This table contains the change in volume per atom, maximum gap near the Fermi level and distance to the site's neighbours of 9 point defects in crystals that contain arsenic. All values were obtained from calculations with r2SCAN in VASP.

| crystal | crystal structure | defect | change in volume (%) | max. gap near the Fermi level (eV) | mean distance to neighbours (Å) |
|---|---|---|---|---|---|
| ScAsO4 | I4_1/amd | 16.7% Si | -0.73 | 4.269 | 1.63 |
| B12AsP | R3m | C-doped, cell of 56 atoms | -0.35 | 2.498 | 1.78 |
| Al3Ga4SbAs6 | I-4m2 | 8.33% C | -4.36 | 1.104 | 2.03 |
| Al3CuAs2Se2 | P-4m2 | P-doped, cell of 32 atoms | -0.70 | 1.346 | 2.38 |
| AlGa2SbAs2 | Cm | 25% Ge | 0.28 | 0.849 | 2.45 |
| GaIn2As3 | Imm2 | Ge-doped, cell of 30 atoms | 0.07 | 0.238 | 2.54 |
| Al2In3As2P3 | Cm | 16.7% Si | 0.71 | 1.240 | 2.56 |
| Al4SbAs3 | P-43m | Sn-doped, cell of 32 atoms | 0.21 | 0.803 | 2.59 |
| SrCd2As2 | P-3m1 | La-doped, cell of 30 atoms | 0.10 | 0.707 | 3.14 |

A tendency can be observed for the maximum gap near the Fermi level to be smaller in crystals whose distance to the site's neighbours is larger, though not without exceptions. Al2In3As2P3 with 16.7% Si departs from this tendency: its distance to the site's neighbours is larger than that of AlGa2SbAs2 with 25% Ge (2.56 Å against 2.45 Å), yet its maximum gap near the Fermi level is larger (1.240 eV against 0.849 eV). The maximum gap near the Fermi level ranges from 0.238 eV for Ge-doped GaIn2As3 to 4.269 eV for ScAsO4 with 16.7% Si. The 3 crystals that contain gallium have a mean maximum gap near the Fermi level of 0.730 eV, against 1.810 eV for the remaining crystals.